# Minimum direct gap and electron affinity of films with (001) faces that contain arsenic

Calculated minimum direct gap and electron affinity for 8 films with (001) faces that contain arsenic. Method PBEsol, program VASP 6.6.1.

| crystal | crystal structure | film | minimum direct gap (eV) | electron affinity (eV) |
|---|---|---|---|---|
| AgAsO2(001) | C2 | 6.3 Å | 2.3 | 2.9 |
| Ca3In2As4(001) | Pnnm | 4.3 Å | 0.9 | 3.5 |
| Ir2SbAsS2(001) | P2_1 | 5.9 Å | 0.5 | 4.5 |
| Co2SbAsSe2(001) | P2_1 | 17.4 Å | 0.3 | 4.6 |
| BiAsO4(001) | I4_1/a | 11.6 Å | 2.7 | 4.7 |
| Cd2As3I(001) | C2/c | 7.8 Å | 0.5 | 4.4 |
| InAs(001) | Pa-3 | 11.1 Å | 0.3 | 4.4 |
| Na3AsS4(001) | I-43m | 17.5 Å | 1.6 | 4.4 |

BiAsO4(001) has the largest electron affinity in the table, 4.7 eV. AgAsO2(001) has the smallest, 2.9 eV. Minimum direct gap versus electron affinity: no discernible pattern.